### Table of minimum optical phonon frequency and Debye temperature for crystals that contain zinc

Calculations with PET-OMAD-S, performed in UPET, provide the minimum optical phonon frequency and Debye temperature of the 10 crystals that contain zinc tabulated below. Mean atomic masses are also listed. They follow from the formula of each crystal rather than from the calculations.

| crystal | structure | min. optical phonon at Γ (cm⁻¹) | elastic Debye temperature (K) | mean atomic mass (u) |
|---|---|---|---|---|
| ZnPb3Se2S2 | I4/mmm | -93 | 195 | 113.6 |
| ZnHg5SeS5 | P2 | 20 | 176 | 109.0 |
| MgZn2CdTe4 | Pm | 28 | 188 | 97.2 |
| La2ZnAgSb4 | P-4m2 | 37 | 211 | 117.3 |
| ZnInAsTe | R3m | 38 | 223 | 95.7 |
| ZnCuAgSiSe4 | I-4 | 49 | 244 | 72.6 |
| ZnAg2SnS4 | I-42m | 51 | 238 | 66.0 |
| CaZn2SbN | Pmmm | 71 | 345 | 61.3 |
| TiZn3 | Cu3Au type | 137 | 359 | 61.0 |
| Zn4Si3GeN8 | P-4 | 140 | 688 | 33.2 |

The data suggest that Debye temperature and minimum optical phonon frequency are linked, in the sense that a higher minimum optical phonon frequency is mostly found together with a higher Debye temperature. Against this tendency, ZnPb3Se2S2 has a higher Debye temperature than ZnHg5SeS5 (195 K and 176 K) but a lower minimum optical phonon frequency (-93 cm⁻¹ and 20 cm⁻¹). The highest Debye temperature in the table belongs to Zn4Si3GeN8 (688 K), whereas the lowest Debye temperature is found for ZnHg5SeS5 (176 K). By convention, imaginary phonon frequencies appear in the table with a negative sign. A structure exhibiting one or more of them is not stable in its present form.